Calculated elastic constant C12 and elastic constant C44 for crystals that contain silicon

Below are elastic constant C12 and elastic constant C44 of 16 crystals that contain silicon. All values were calculated in tblite with GFN1-xTB.

```
crystal             C12 (GPa)  C44 (GPa)
Si6GePb (P3m1)           48.0      21.57
Si5GeN8 (R-3m)          109.5     161.31
Si3Ge2Sn3 (R3m)          49.2      21.76
Si3Ge2Sn5 (R3m)          44.2      18.24
SiGe (NiAs type)         57.3      33.08
Si7Ge3 (R3m)             52.8      37.98
ZrSi4GeN8 (R3m)          97.7     128.06
Si7Ge2Sn7 (P3m1)         31.8      12.05
Si5SnC6 (P31m)          122.2      94.25
Co6PdPtSi8 (R3)         131.8      59.76
Si3Ge3SnC (P3m1)         70.6      27.57
Si4Ge2PbC3 (I-4m2)       60.3      79.65
TaSi4C5 (R3m)           121.4      69.48
ZrSi5N8 (I-4)           183.9      74.85
Si6Ge7Sn (R3)            52.0      33.52
SiSn (P6_3/mmc)          62.2      20.85
```

In most cases a crystal with a higher elastic constant C44 also has a higher elastic constant C12. The trend does not hold for Si5GeN8 and ZrSi5N8. Si5GeN8 has the higher elastic constant C44, 161.31 GPa against 74.85 GPa, but its elastic constant C12 is lower, 109.5 GPa against 183.9 GPa.